For 8 crystals of space group P3m1, we calculated the maximum zone-centre phonon frequency without LO shift and elastic constant C44 with PBEsol, using VASP. The results are collected in the table.

```
crystal,"max. phonon at Γ, no LO shift (cm⁻¹)",C44 (GPa)
Ag2PbAsI,193.20,13
MgZn3Te2Se2,321.88,16
Zn3TeSeS,302.95,24
GaIn2As2N,551.11,26
Zn2Be2SeS3,608.74,37
Y2AlInN4,743.11,40
B2PN,960.33,167
NbVBC,675.64,226
```

With 226 GPa, the elastic constant C44 of NbVBC is the highest in this table. The elastic constant C44 of Ag2PbAsI, 13 GPa, is the lowest. In most cases, the crystals whose maximum zone-centre phonon frequency without LO shift is higher are also those whose elastic constant C44 is higher. One exception is MgZn3Te2Se2, whose maximum zone-centre phonon frequency without LO shift of 321.88 cm⁻¹ is higher than the 302.95 cm⁻¹ of Zn3TeSeS, whilst its elastic constant C44, 16 GPa, is lower than 24 GPa.